## Summary of work function and density of states near the Fermi level for films with (110) faces

The table lists the work function and density of states near the Fermi level of 13 films with (110) faces, calculated with r2SCAN in VASP. The structures had been relaxed beforehand with PBEsol.

```
crystal       crystal structure                     film  work function (eV)  DOS within 0.2 eV of the Fermi level (states/eV per atom)
W2MoSi6(110)             I4/mmm                    6.8 Å                 4.3                                                        0.6
FeNi(110)                P4/mmm                   10.5 Å                 4.6                                                        0.8
Co4Rh(110)                 I4/m                   11.9 Å                 4.3                                                        0.8
HfRu(110)                     –  11 Å, Hf at the surface                 4.5                                                        0.5
ScS(110)                      –  11 Å, Sc at the surface                 2.9                                                        0.4
V(110)                      bcc                   16.7 Å                 4.9                                                        1.6
ScAl(110)             CsCl type                   21.3 Å                 3.7                                                        0.5
TiH2(110)              fluorite                   10.8 Å                 3.1                                                        0.5
LiBi(110)                P4/mmm                    9.4 Å                 3.7                                                        0.5
In2Te(110)                    –  12 Å, In at the surface                 4.2                                                        0.3
WMoN(110)                I4_1md                    4.5 Å                 4.2                                                        0.9
ZrHfC2(110)              P4/mmm                    7.0 Å                 3.8                                                        0.2
LuH2(110)              fluorite                    3.5 Å                 2.5                                                        0.3
```

For work function, the extremes were V(110) at 4.9 eV and LuH2(110) at 2.5 eV. On the whole, the density of states near the Fermi level rose with the work function, though not in every case. In2Te(110) and TiH2(110) went against this. In2Te(110) had the larger work function, 4.2 eV against 3.1 eV, but its density of states near the Fermi level, 0.3 states/eV per atom, was lower than the 0.5 states/eV per atom of TiH2(110).